For 16 crystals that contain oxygen, the table reports the band gaps. These are calculated values: VASP was used with AM05 throughout. Before these calculations, all structures were relaxed with a different method, PBEsol. Unlike the other columns, the mean atomic mass was not calculated but taken from the formula of each crystal. Whether each of these crystals can be made is not something these calculations can show. Some exist only on paper.

| crystal | structure | band gap (eV) | mean atomic mass (u) |
|---|---|---|---|
| MgPbSb4O12 | P-31m | 2.32 | 51 |
| Nb2VWO8 | Cmm2 | 0.00 | 46 |
| Sr2ZrHfO6 | I4/m | 3.88 | 54 |
| YTaO4 | P2/c | 3.98 | 56 |
| Ba2CaTi3O9 | Cmmm | 1.74 | 40 |
| Sr2ScReO6 | Fm-3m | 0.00 | 50 |
| TaNbO5 | Pm | 1.75 | 51 |
| SiGeSn2O8 | P-1 | 1.63 | 39 |
| ZrO2 | I4_1/amd | 3.92 | 41 |
| Tl2AgAuO4 | P-6m2 | 0.00 | 97 |
| WSiO4 | I4_1md | 0.22 | 46 |
| CdO | wurtzite | 0.00 | 64 |
| FeBO3 | R-3c | 0.00 | 23 |
| AlRu2O4 | spinel | 0.00 | 42 |
| ZrHfPb2O6 | I4mm | 2.19 | 78 |
| YTaO4 | C2/c | 3.96 | 56 |

The 3 crystals that contain zirconium have a mean band gap of 3.33 eV, and the others one of 1.20 eV. The mean atomic mass does not follow the band gap in any clear way here.